## Films that contain tellurium and their density of states near the Fermi level, mean nearest-neighbour distance, work function and band gap

Below are the density of states near the Fermi level, mean nearest-neighbour distance, work function and band gap of 8 films that contain tellurium. All values were calculated with PBEsol using the unnamed code.

<table>
<tr><th>crystal</th><th>crystal structure</th><th>film</th><th>DOS within 0.2 eV of the Fermi level (states/eV per atom)</th><th>mean nearest-neighbour distance (Å)</th><th>work function (eV)</th><th>band gap (eV)</th></tr>
<tr><td>ScTe(11-20)</td><td>NiAs type</td><td>10.1 Å</td><td>0.871</td><td>2.834</td><td>3.39</td><td>0.00</td></tr>
<tr><td>GaIn3Te4(010)</td><td>P-1</td><td>13.9 Å</td><td>0.262</td><td>2.966</td><td>4.07</td><td>0.00</td></tr>
<tr><td>In2Te(110)</td><td>C2/m</td><td>12.4 Å</td><td>0.361</td><td>2.960</td><td>4.22</td><td>0.00</td></tr>
<tr><td>HfGeTe(100)</td><td>P4/nmm</td><td>9.6 Å</td><td>0.324</td><td>2.803</td><td>4.40</td><td>0.00</td></tr>
<tr><td>Cr3Te4(110)</td><td>C2/m</td><td>3.7 Å</td><td>0.458</td><td>2.601</td><td>4.61</td><td>0.00</td></tr>
<tr><td>AuPd2Te6(11-20)</td><td>P-31m</td><td>14.2 Å</td><td>0.360</td><td>2.661</td><td>4.66</td><td>0.00</td></tr>
<tr><td>Cu2SiTe3(100)</td><td>Imm2</td><td>8.4 Å</td><td>0.236</td><td>2.509</td><td>4.82</td><td>0.00</td></tr>
<tr><td>RhTe2(11-20)</td><td>CdI2 type</td><td>9.8 Å</td><td>0.612</td><td>2.561</td><td>4.87</td><td>0.00</td></tr>
</table>

As a rough rule here, the larger the mean nearest-neighbour distance, the smaller the work function. Compare GaIn3Te4(010) with ScTe(11-20). The mean nearest-neighbour distance is larger for GaIn3Te4(010) (2.966 Å against 2.834 Å), but the work function of GaIn3Te4(010) is larger (4.07 eV against 3.39 eV).